This table collects the band gap, volume per atom and effective electron mass of 16 crystals of space group Cm. The values come from PBE calculations carried out in VASP.

```
crystal       band gap (eV)  volume per atom (Å³)  electron mass (mₑ)
Sc3AlB2N6               1.6                12.674                1.84
ScAl3Ga2B2N8            3.1                 9.979                0.76
ZnBe5O6                 4.1                 7.823                0.58
Sc2AlInN4               1.3                11.181                0.53
YSc2Al3N6               1.0                11.124                0.52
InB5N6                  0.4                 7.993                0.45
Y2ScInN4                1.0                13.571                0.38
Si3Sn2C5                1.1                12.612                0.30
In2SiGeO7               2.2                12.921                0.29
LuGa2InO6               1.9                12.461                0.25
Al3Ga4InN8              1.7                11.822                0.20
MgZn3S4                 2.3                20.931                0.19
MgZn5S6                 2.2                20.692                0.18
Y2In3BN6                0.4                14.946                0.16
ZnCd5S6                 1.1                25.007                0.12
Al4Ga2InAs6P            0.9                23.956                0.07
```

- No crystal in the table exceeds the effective electron mass of Sc3AlB2N6, which is 1.84 mₑ. None falls below that of Al4Ga2InAs6P, which is 0.07 mₑ.
- Crystals with a larger effective electron mass tend to have a smaller volume per atom.
- Compare Sc3AlB2N6 and InB5N6. The effective electron mass is larger for Sc3AlB2N6 (1.84 mₑ) than for InB5N6 (0.45 mₑ), while the volume per atom is larger for Sc3AlB2N6 (12.674 Å³) than for InB5N6 (7.993 Å³).
- Averaged over the 5 crystals that contain scandium, the effective electron mass is 0.81 mₑ. The remaining crystals average 0.25 mₑ.